Crystals that contain arsenic and their calculated volume per atom, density and band gap

For 11 crystals that contain arsenic, the volume per atom, density and band gap were calculated with PBEsol+D3(BJ), using VASP, and the results are collected in the table.

| crystal | structure | volume per atom (Å³) | density (g/cm³) | band gap (eV) |
|---|---|---|---|---|
| AlAs | zinc blende | 22.3 | 3.79 | 1.291 |
| AlGa2As3 | Imm2 | 22.1 | 4.89 | 1.093 |
| GaAlAs2 | P3m1 | 22.2 | 4.62 | 0.836 |
| AlInAs2 | P-4m2 | 24.7 | 4.91 | 0.814 |
| BeGeAs2 | I-42d | 19.1 | 5.03 | 0.472 |
| ZnGeAs2 | I-42d | 21.8 | 5.47 | 0.310 |
| Al2In2BiAs3 | Pm | 26.7 | 5.58 | 0.000 |
| AlBSbAs | Pmm2 | 20.1 | 4.85 | 0.000 |
| GaInSbAs | Pmm2 | 27.5 | 5.76 | 0.000 |
| InAs | zinc blende | 27.4 | 5.75 | 0.000 |
| RbZn4As3 | P4/mmm | 20.5 | 5.78 | 0.000 |

A mean band gap of 0.672 eV is found for the 6 crystals that contain aluminium, compared with 0.156 eV for all others. Crystals with a larger band gap tend to have a lower density. The band gap of BeGeAs2 is larger than that of AlBSbAs, 0.472 eV compared with 0.000 eV, and still its density is higher: 5.03 g/cm³ for BeGeAs2, 4.85 g/cm³ for AlBSbAs.